The bulk modulus, shear modulus and density shown below were not measured but calculated, with PET-MAD-S 1.6 in UPET, for 14 crystals of three elements.

| crystal | bulk modulus (GPa) | shear modulus (GPa) | density (g/cm³) |
|---|---|---|---|
| RbSrBi (Imm2) | 17.9 | 9.9 | 4.886 |
| Mg2AsBr (R3m) | 29.7 | 12.6 | 2.941 |
| Ge3Sn3P8 (P-6) | 37.9 | 20.8 | 3.686 |
| BaHF (half-Heusler) | 42.3 | 25.4 | 4.335 |
| BaSrGe6 (Fm-3m) | 50.2 | 29.8 | 5.861 |
| ZnCd2Se3 (I-4m2) | 51.8 | 19.7 | 5.469 |
| CaLaCd4 (F-43m) | 55.1 | 36.8 | 6.889 |
| PtMoS4 (Imma) | 56.2 | 26.4 | 5.941 |
| Zn3Ag3Au2 (P4mm) | 93.7 | 24.5 | 11.716 |
| Ti3Nb3Ga2 (Pmm2) | 110.6 | 47.3 | 7.013 |
| HfNbGe4 (F222) | 123.7 | 92.2 | 9.271 |
| Zr5Al2C3 (R-3m) | 128.1 | 98.6 | 5.473 |
| TiMo3N4 (P2/m) | 266.6 | 167.9 | 8.168 |
| Hf2Mo3C5 (R-3m) | 269.9 | 147.3 | 10.578 |

There is a clear trend between the bulk modulus and the shear modulus. On the whole, the crystals with a higher bulk modulus also show a higher shear modulus. The comparison of Zn3Ag3Au2 with BaSrGe6 goes against the trend. Although Zn3Ag3Au2 has the higher bulk modulus of the two, 93.7 GPa rather than 50.2 GPa, its shear modulus is lower: 24.5 GPa against 29.8 GPa. It can also help to split the table into groups. The 3 crystals that contain molybdenum have a mean bulk modulus of 197.6 GPa, while the rest have a mean of 67.4 GPa.